**Values of maximum zone-centre phonon frequency without LO shift, minimum optical phonon frequency and minimum direct gap in crystals of space group R3m**

Below are calculated maximum zone-centre phonon frequency without LO shift, minimum optical phonon frequency and minimum direct gap for 6 crystals of space group R3m. The values come from PBEsol calculations run in VASP 6.6.1.

```
crystal    max. phonon at Γ, no LO shift (cm⁻¹)  min. optical phonon at Γ (cm⁻¹)  minimum direct gap (eV)
TlNO3                                   1337.60                               78                    2.982
KNaNb2O6                                 908.84                              -28                    2.160
ScAl2GaN4                                746.26                              131                    2.216
SnPbO3                                   642.39                               63                    2.182
Al3InAs4                                 371.49                               41                    0.918
SnPbTeS                                  163.36                               41                    1.001
```

The minimum direct gap follows the minimum optical phonon frequency in most cases: a higher minimum optical phonon frequency, a larger minimum direct gap. Al3InAs4 and KNaNb2O6 do not follow this: Al3InAs4 has the higher minimum optical phonon frequency (41 cm⁻¹ against -28 cm⁻¹), but its minimum direct gap is smaller (0.918 eV against 2.160 eV). Of all entries, the minimum optical phonon frequency is highest for ScAl2GaN4, at 131 cm⁻¹, and lowest for KNaNb2O6, at -28 cm⁻¹. In the phonon table, a negative frequency stands for an imaginary one, which means that the structure is not stable in this form.